# Mean nearest-neighbour distance, density and minimum direct gap of crystals of space group Imm2

Using GPAW at the LDA level, the mean nearest-neighbour distance, density and minimum direct gap were computed for 10 crystals of space group Imm2, and the table below reports them. While the other values are calculated, the mean atomic mass is simply obtained from the chemical formula.

<table>
<tr><th>crystal</th><th>mean atomic mass (u)</th><th>mean nearest-neighbour distance (Å)</th><th>density (g/cm³)</th><th>minimum direct gap (eV)</th></tr>
<tr><td>Si4GeSn</td><td>51</td><td>2.4062</td><td>3.792</td><td>0.219</td></tr>
<tr><td>In3AsP2</td><td>80</td><td>2.5307</td><td>5.241</td><td>0.259</td></tr>
<tr><td>AlIn2As3</td><td>80</td><td>2.4927</td><td>5.233</td><td>0.342</td></tr>
<tr><td>SiGe</td><td>50</td><td>2.3741</td><td>3.994</td><td>0.351</td></tr>
<tr><td>Al2GaSb2P</td><td>66</td><td>2.4512</td><td>4.376</td><td>0.584</td></tr>
<tr><td>Ga5As4P</td><td>68</td><td>2.4053</td><td>5.161</td><td>0.680</td></tr>
<tr><td>Al3Sb2P</td><td>59</td><td>2.4552</td><td>3.890</td><td>0.797</td></tr>
<tr><td>YScAlN3</td><td>34</td><td>2.1345</td><td>5.050</td><td>0.935</td></tr>
<tr><td>Ga2S3</td><td>47</td><td>2.2508</td><td>3.801</td><td>1.384</td></tr>
<tr><td>Al2GaAs3</td><td>58</td><td>2.4390</td><td>4.311</td><td>1.425</td></tr>
</table>

Across the table, crystals with a higher density mostly have a higher mean atomic mass as well, although the link is not strict. Not every pair fits the tendency. The density of YScAlN3 (5.050 g/cm³) is higher than that of Al3Sb2P (3.890 g/cm³), but the mean atomic mass of YScAlN3, 34 u, is lower than the 59 u found for Al3Sb2P. The lower density of Al3Sb2P compared with YScAlN3 comes from the space its atoms occupy rather than from their mass. Its volume per atom is 25.3 Å³, compared with 11.1 Å³ for YScAlN3, and this outweighs the heavier atoms. Of the crystals in the table, In3AsP2 has the highest density, at 5.241 g/cm³, and Si4GeSn the lowest density, at 3.792 g/cm³.